## Crystals of space group P3m1: band gaps

We ran r2SCAN in GPAW 26.7.0 on 8 crystals of space group P3m1. What came out is the band gaps you see in the table. Before these runs, the structures had already been relaxed, using PBE. The mean atomic mass isn't a calculated result. It follows straight from the formula.

| crystal | band gap (eV) | mean atomic mass (u) |
|---|---|---|
| Ga3AsP2 | 1.474 | 57.7 |
| CoNiPI | 0.000 | 68.9 |
| Si3Sn | 0.179 | 50.7 |
| Si3Pb | 0.000 | 72.9 |
| Si5SnC6 | 1.070 | 27.6 |
| NiPdGe | 0.000 | 79.2 |
| ZrHfMo4N6 | 0.000 | 61.5 |
| Si3Ge | 0.620 | 39.2 |

Here's a series where just one element moves down its group: Si3Ge 0.620 eV, Si3Sn 0.179 eV, Si3Pb 0.000 eV. Each step lowers the band gap. The mean atomic mass and the band gap mostly pull in opposite directions. The crystals with the higher mean atomic mass tend to have the smaller band gap. Here's an exception. The mean atomic mass of Ga3AsP2, 57.7 u, is higher than the 39.2 u of Si3Ge. Even so, the band gap of Ga3AsP2 is larger: 1.474 eV, where Si3Ge has 0.620 eV.